We calculated the volume per atom, lattice parameter b and lattice parameter c of 9 crystals of space group Pmmn that contain carbon with PBEsol, running the calculations in the unnamed code. The table gathers the results. The mean atomic mass in the table is not a result of the calculations. It follows directly from the chemical formula.

| crystal | volume per atom (Å³) | mean atomic mass (u) | b (Å) | c (Å) |
|---|---|---|---|---|
| OsC2 | 10.753 | 71 | 4.1396 | 5.64 |
| Ti2CN | 9.584 | 30 | 4.2447 | 6.02 |
| RuC2 | 9.246 | 42 | 4.3214 | 5.05 |
| TiTaC2 | 10.450 | 63 | 4.3795 | 6.17 |
| Nb2CN | 10.795 | 53 | 4.3975 | 6.28 |
| HfTiC2 | 11.102 | 63 | 4.4748 | 6.30 |
| Hf2CN | 11.842 | 96 | 4.5453 | 6.46 |
| ZrNbC2 | 11.803 | 52 | 4.5610 | 6.44 |
| Zr2CN | 12.278 | 52 | 4.6035 | 6.54 |

Sort the rows by lattice parameter c and the lattice parameter b mostly climbs along with it, so a larger lattice parameter c usually means a larger lattice parameter b. The trend breaks for OsC2 and RuC2: OsC2 has a larger lattice parameter c (5.64 Å, against 5.05 Å for RuC2), but the lattice parameter b of OsC2 is smaller, at 4.1396 Å against 4.3214 Å.

Going down a group for one element does not always move the lattice parameter b one way, as Ti2CN 4.2447 Å, Zr2CN 4.6035 Å, Hf2CN 4.5453 Å shows. The largest lattice parameter b belongs to Zr2CN (4.6035 Å), the smallest to OsC2 (4.1396 Å).